For this exercise we take 10 films that contain lanthanum and tabulate their work function and surface energy. Every value was calculated with r2SCAN, using GPAW.

| crystal | crystal structure | film | work function (eV) | surface energy (J/m²) |
|---|---|---|---|---|
| LaRhSi3(100) | I4mm | 6.4 Å | 3.878 | 1.20 |
| LaC2(001) | I4/mmm | 9.8 Å | 3.921 | 0.91 |
| LaPd2Ge2(100) | I4/mmm | 6.5 Å | 3.938 | 1.32 |
| LaNi2Ge2(100) | I4/mmm | 8.3 Å | 3.971 | 1.32 |
| LaRhGe3(100) | I4mm | 6.6 Å | 3.973 | 1.02 |
| LaGa3Cu(100) | I4mm | 4.2 Å | 4.051 | 1.16 |
| LaIrGe3(100) | I4mm | 6.6 Å | 4.093 | 1.08 |
| LaOs2Si2(100) | I4/mmm | 6.3 Å | 4.122 | 2.30 |
| LaPd2Sb2(100) | P4/nmm | 7.0 Å | 4.123 | 0.83 |
| LaB6(110) | Pm-3m | 11.7 Å | 4.975 | 2.88 |

Knowing the surface energy of a crystal in this table tells us little about its work function. The largest work function in the table belongs to LaB6(110), at 4.975 eV, and the smallest to LaRhSi3(100), at 3.878 eV.